The table covers 8 crystals that contain cobalt. For each one it lists the bulk modulus, maximum zone-centre phonon frequency without LO shift, Grüneisen parameter and c-axis thermal expansion coefficient at 300 K, as calculated in UPET with PET-OMAD-S.

| crystal | bulk modulus (GPa) | max. phonon at Γ, no LO shift (cm⁻¹) | Grüneisen parameter at 300 K | c-axis thermal expansion coefficient at 300 K (×10⁻⁶/K) |
|---|---|---|---|---|
| CoBi (NiAs type) | 114.6 | 223.13 | 1.994 | 0.5 |
| CoSb (NiAs type) | 136.3 | 270.94 | 1.582 | 15.5 |
| Co3NiSi4 (R3) | 222.2 | 431.46 | 1.873 | 9.3 |
| Co3IrSi4 (R3) | 233.3 | 432.24 | 1.992 | 8.4 |
| CoRuSi2 (P4/mmm) | 240.7 | 471.99 | 2.612 | 8.6 |
| CoAgO2 (P6_3/mmc) | 176.3 | 647.15 | 1.341 | 3.6 |
| CoPdO2 (R-3m) | 224.2 | 690.27 | 1.290 | 4.4 |
| CoPtO2 (R-3m) | 257.9 | 709.43 | 1.317 | 4.5 |

A higher maximum zone-centre phonon frequency without LO shift usually goes with a higher bulk modulus in this table. This is a tendency, and it has exceptions. CoAgO2 and Co3IrSi4 run against this: CoAgO2 has the higher maximum zone-centre phonon frequency without LO shift (647.15 cm⁻¹ against 432.24 cm⁻¹), yet its bulk modulus is lower (176.3 GPa against 233.3 GPa).